Calculated surface energy, mean nearest-neighbour distance and band gap of films with (001) faces that contain fluorine

The following table gathers calculated values of the surface energy, mean nearest-neighbour distance and band gap for 10 films with (001) faces that contain fluorine. All of them come from r2SCAN calculations carried out in VASP.

```
crystal      crystal structure    film  surface energy (J/m²)  mean nearest-neighbour distance (Å)  band gap (eV)
PdF2(001)               rutile   6.9 Å                   0.66                               1.9988           0.00
NaMoF6(001)              Fm-3m   4.2 Å                   0.06                               1.9277           0.69
NaBiF6(001)              Fm-3m  13.0 Å                   0.11                               2.0338           3.64
ZnF2(001)               rutile   7.8 Å                   0.88                               1.9396           4.18
PbF2(001)             P4_12_12  12.1 Å                   0.35                               2.2877           4.71
CaZnF4(001)             I4_1/a  11.0 Å                   0.61                               1.9820           5.76
MgF2(001)                 Pa-3   9.9 Å                   0.99                               1.9528           6.57
NaF(001)             rock salt  11.4 Å                   0.37                               2.2828           6.66
NaMgF3(001)               Pnma  10.7 Å                   0.80                               2.0099           6.86
NaBF4(001)                Cmcm  13.8 Å                   0.19                               1.5485           8.91
```

The band gap is largest for NaBF4(001) (8.91 eV) and smallest for PdF2(001) (0.00 eV). Knowing the surface energy of a crystal here tells us little about its band gap, since the two do not appear to be related in any clear way.